Each row of the table is one of 12 crystals of space group Cm that contain phosphorus. The columns hold effective hole mass and effective electron mass. These were obtained from calculations with PBEsol in SIESTA.

| crystal | hole mass (mₑ) | electron mass (mₑ) |
|---|---|---|
| AlIn2AsP2 | 0.17 | 0.078 |
| K4AgAuSbP | 1.38 | 0.304 |
| Ga2In3As2P3 | 0.08 | 0.033 |
| AlGaIn3As2P3 | 0.13 | 0.056 |
| AlGaIn4P6 | 0.18 | 0.095 |
| AlIn3P4 | 0.21 | 0.096 |
| Al3In2P4N | 0.42 | 0.154 |
| Al4Sb2AsP | 0.23 | 0.334 |
| Al2Ga3As4P | 0.17 | 0.080 |
| AlIn4P5 | 0.19 | 0.092 |
| Al2Ga3Sb3AsP | 0.11 | 0.063 |
| Al2Ga3Sb2As2P | 0.26 | 0.064 |

Crystals with a larger effective electron mass mostly have a larger effective hole mass as well. AlGaIn4P6 and Al2Ga3Sb2As2P are an example of an exception. Although the effective electron mass of AlGaIn4P6 is larger, at 0.095 mₑ against 0.064 mₑ, its effective hole mass is smaller, at 0.18 mₑ against 0.26 mₑ. The effective hole mass is largest for K4AgAuSbP (1.38 mₑ) and smallest for Ga2In3As2P3 (0.08 mₑ). The 7 crystals that contain arsenic have a mean effective hole mass of 0.16 mₑ. The other crystals have a mean effective hole mass of 0.48 mₑ.